### Crystals of space group P4/mmm that contain oxygen with their calculated lattice parameter a and density

Below are 11 crystals of space group P4/mmm that contain oxygen with their lattice parameter a and density. The values come from rVV10 calculations run in the unnamed code. No calculation lies behind the mean atomic mass. It follows directly from the formula.

```
crystal,a (Å),density (g/cm³),mean atomic mass (u)
Sr2HfNbO6,4.1146,6.45,54.26
Ba2TiRuO6,4.0252,6.55,51.96
Ca2TiRuO6,3.8895,4.54,32.51
CoHgPb2O4,3.7710,8.96,92.24
HgPb3O4,3.7090,10.39,110.77
CdPbO2,3.5754,9.05,87.90
MgPb3O4,3.5469,8.50,88.74
SrCdO2,3.5446,6.18,58.01
CaCdO2,3.3974,5.54,46.12
ZnCdO2,3.2580,7.15,52.45
MgO,2.8282,2.11,20.15
```

HgPb3O4 has the highest density in the table, 10.39 g/cm³. The lowest density belongs to MgO, at 2.11 g/cm³. There is a broad trend in the table. A higher mean atomic mass tends to go with a higher density, though not in every case. SrCdO2 and Ba2TiRuO6 go against this. Although SrCdO2 has the higher mean atomic mass of the two (58.01 u and 51.96 u), its density of 6.18 g/cm³ is lower than the 6.55 g/cm³ of Ba2TiRuO6. SrCdO2 has the heavier atoms, yet it is the less dense of the two. The reason is that its atoms take up more room: 15.588 Å³ per atom against 13.165 Å³ for Ba2TiRuO6.